Calculated densities for crystals of space group Im-3m

The table lists densities for 7 crystals of space group Im-3m, calculated with PBEsol in VASP 6.6.1. Unlike the other columns, mean atomic mass follows directly from the formula.

```
crystal,mean atomic mass (u),density (g/cm³)
Mo3Sb7,114.0,8.72
MnGa4,66.8,6.62
BaSr3Ti4O12,39.2,5.41
CF4,17.6,3.34
Si4B,24.6,3.03
C,12.0,2.79
Si,28.1,1.87
```

A higher density tends to go with a higher mean atomic mass in this set. The trend breaks for CF4 and Si. Although the density of CF4 is higher, at 3.34 g/cm³ against 1.87 g/cm³, its mean atomic mass of 17.6 u is lower than the 28.1 u of Si.

Density is mean atomic mass divided by volume per atom. For Si the atoms are heavier than for CF4, but the volume per atom is 24.96 Å³ against 8.74 Å³. The larger volume is why Si ends up less dense. The density is highest for Mo3Sb7 at 8.72 g/cm³ and lowest for Si at 1.87 g/cm³.